### Calculated values of lattice parameter a and density for crystals with the rock-salt structure

The lattice parameter a and density of 16 crystals with the rock-salt structure were computed at the revPBE level with SIESTA. The table below gives the results. Unlike the other columns, the mean atomic mass came from the formula rather than from the calculations.

```
crystal  a (Å)  density (g/cm³)  mean atomic mass (u)
LaBi      6.71             7.64                 173.9
LaAs      6.24             5.86                 106.9
LaP       6.10             4.98                  84.9
SiSn      5.72             5.22                  73.4
InSi      5.70             5.11                  71.5
HgS       5.56             9.01                 116.3
LaN       5.35             6.63                  76.5
TiSi      5.13             3.74                  38.0
NiAs      4.96             7.29                  66.8
InN       4.76             7.92                  64.4
ZrC       4.73             6.49                  51.6
ZrN       4.62             7.10                  52.6
TaC       4.49            14.15                  96.5
TiC       4.36             4.81                  29.9
ZnO       4.34             6.61                  40.7
NiH       3.75             7.49                  29.9
```

The mean atomic mass mostly rose with the lattice parameter a across the table. TiSi and TaC went against this tendency. TiSi had the larger lattice parameter a (5.13 Å against 4.49 Å), yet its mean atomic mass (38.0 u) was lower than that of TaC (96.5 u). Averaged over the 4 crystals that contain lanthanum, the lattice parameter a was 6.10 Å, against 4.84 Å for the rest.